The table lists density of states near the Fermi level and change in volume per atom for 8 point defects in crystals that contain palladium, all calculated with HSE06 in the unnamed code.

```
crystal,crystal structure,defect,DOS within 0.4 eV of the Fermi level (states/eV per atom),change in volume (%)
Pd,fcc,6.25% Re,0.898,-0.982
V3Pd,Pm-3n,"Nb-doped, cell of 32 atoms",0.873,1.228
Ti2Pd,I4/mmm,20% Pt,0.489,-0.176
PdTe2,CdI2 type,"Pt-doped, cell of 27 atoms",0.350,0.380
In3Pd2,P-3m1,3.7% Pb,0.233,0.732
AlPd,P2_13,"Pt-doped, cell of 32 atoms",0.228,0.003
CuPd,CsCl type,"Sn-doped, cell of 32 atoms",0.216,1.505
Pd2Si,P-62m,"Ni-doped, cell of 27 atoms",0.176,-1.211
```

For this set, change in volume per atom shows no obvious dependence on density of states near the Fermi level. Range of change in volume per atom: from -1.211 % for Ni-doped Pd2Si up to 1.505 % for Sn-doped CuPd.